For 10 films with (001) faces, the work function and density of states near the Fermi level were calculated with PBEsol using Quantum ESPRESSO, and the results are collected in the table below.

| crystal | crystal structure | film | work function (eV) | DOS within 0.2 eV of the Fermi level (states/eV per atom) |
|---|---|---|---|---|
| TaNi2(001) | I4/mmm | 11.7 Å | 5.2 | 0.6 |
| Nb2HF(001) | – | 8 Å, F at the surface | 5.1 | 1.1 |
| Ru(001) | fcc | 9.4 Å | 5.0 | 1.5 |
| Co(001) | fcc | 19.3 Å | 4.8 | 1.1 |
| NbWMoSi6(001) | – | 10 Å, Nb at the surface | 4.8 | 0.4 |
| MoSiAs(001) | – | 8 Å, As at the surface | 4.7 | 0.7 |
| Al(001) | – | 10 Å, Al at the surface | 4.3 | 0.5 |
| ZrTiZn(001) | – | 11 Å, Zr at the surface | 4.3 | 0.9 |
| Cd(001) | I4/mmm | 13.1 Å | 3.9 | 0.4 |
| ZrNb(001) | P2_1/m | 5.7 Å | 3.4 | 1.7 |

The density of states near the Fermi level does not appear to follow the work function in any consistent way here.